### Electron affinity and band gap of films with (11-20) faces, a worked exercise

Here 12 films with (11-20) faces are set out with their electron affinity and band gap. None of these figures is measured: each was computed with PBEsol in GPAW.

| crystal | crystal structure | film | electron affinity (eV) | band gap (eV) |
|---|---|---|---|---|
| LaLuO3(11-20) | P3m1 | 5.6 Å | 1.45 | 2.51 |
| Cs2HF(11-20) | R-3m | 4.3 Å | 0.62 | 2.50 |
| AlN(11-20) | wurtzite | 4.7 Å | 3.35 | 2.09 |
| HfTeO(11-20) | P3m1 | 3.5 Å | 3.86 | 2.09 |
| SiGe(11-20) | P3m1 | 3.9 Å, H-capped | 2.91 | 2.07 |
| ZnCd2Te2Se(11-20) | P3m1 | 4.4 Å | 3.49 | 2.01 |
| CaLiGaAs2(11-20) | P3m1 | 4.2 Å | 3.00 | 1.40 |
| AlBAsN(11-20) | R3m | 6.5 Å | 3.87 | 1.11 |
| In2SbP(11-20) | R3m | 8.7 Å | 3.95 | 0.92 |
| Y4SeC2S(11-20) | – | 7 Å, S at the surface | 2.47 | 0.75 |
| GeTe(11-20) | R3m | 8.3 Å | 4.09 | 0.52 |
| Al2CS(11-20) | R3m | 5.1 Å | 4.44 | 0.00 |

The electron affinity and the band gap broadly move in opposite directions: the crystals with a larger electron affinity are, for the most part, those with a smaller band gap. This does not hold for every pair. Although the electron affinity of HfTeO(11-20) (3.86 eV) is larger than that of Y4SeC2S(11-20) (2.47 eV), the band gap of HfTeO(11-20) is larger: 2.09 eV against 0.75 eV. No crystal in the table exceeds the band gap of LaLuO3(11-20), which is 2.51 eV, and none falls below that of Al2CS(11-20), which is 0.00 eV.